**Crystals that contain oxygen compared by band gap and volume per atom**

The table lists band gap and volume per atom for 12 crystals that contain oxygen, calculated with PBEsol in GPAW.

| crystal | band gap (eV) | volume per atom (Å³) |
|---|---|---|
| Ag2TeH2O (Pm) | 0.0 | 16.010 |
| BaSbO3 (C2/m) | 0.6 | 15.079 |
| Ge3PbO8 (Immm) | 0.4 | 10.586 |
| NiO (Cmc2_1) | 0.0 | 10.620 |
| SrMgO4 (P2_1/c) | 2.7 | 11.909 |
| Sr2TiNbO6 (P4/mmm) | 0.0 | 12.417 |
| BaZnSO (Cmcm) | 2.1 | 19.053 |
| RbO (zinc blende) | 0.0 | 29.885 |
| ZrHf4SnO12 (I222) | 3.9 | 24.488 |
| CaZnO2 (P3m1) | 1.6 | 14.469 |
| NaPb2BiO6 (P4mm) | 0.3 | 15.757 |
| Ba6SiGeO10 (I-42m) | 3.1 | 16.807 |

No consistent trend links band gap and volume per atom in these data. No crystal in the table exceeds RbO in volume per atom (29.885 Å³), and none falls below Ge3PbO8 (10.586 Å³).